Minimum direct gaps of crystals of four elements from calculation

The table below collects the calculated minimum direct gaps of 14 crystals of four elements, obtained with PBE in GPAW. The mean atomic mass in the table is not a result of the calculations but follows from the formula.

| crystal | mean atomic mass (u) | minimum direct gap (eV) |
|---|---|---|
| KScTeS (R3m) | 60.9 | 1.323 |
| NaLaZr2O6 (Pmm2) | 44.0 | 3.770 |
| Al4As3PO16 (I-4) | 25.8 | 4.407 |
| HfSi2PbO8 (I-4m2) | 47.5 | 1.181 |
| Al3InB2N6 (P3m1) | 25.1 | 1.021 |
| KYHf2O6 (Amm2) | 58.1 | 4.487 |
| ZrHf2TiO8 (Cmm2) | 52.0 | 2.534 |
| BaHgPbSe3 (P-6) | 130.3 | 1.062 |
| AlInB2N4 (Pm) | 27.4 | 0.819 |
| BaSn2PbO6 (I-42m) | 67.8 | 1.383 |
| KNaPdH4 (I-4m2) | 24.6 | 2.310 |
| ZrTiSi2O8 (I-4m2) | 26.9 | 2.580 |
| K4AgAuBi2 (C2/m) | 109.9 | 1.025 |
| Zr2HfGeS8 (C222) | 57.5 | 0.583 |

Within this set, knowing the mean atomic mass gives no clear indication of the minimum direct gap. The minimum direct gap ranges from 0.583 eV for Zr2HfGeS8 to 4.487 eV for KYHf2O6. Splitting the table, the 7 crystals that contain oxygen average 2.906 eV in minimum direct gap, and the rest 1.163 eV. Although KYHf2O6 and Zr2HfGeS8 are almost alike in mean atomic mass, at 58.1 u and 57.5 u, their minimum direct gaps of 4.487 eV and 0.583 eV are clearly apart.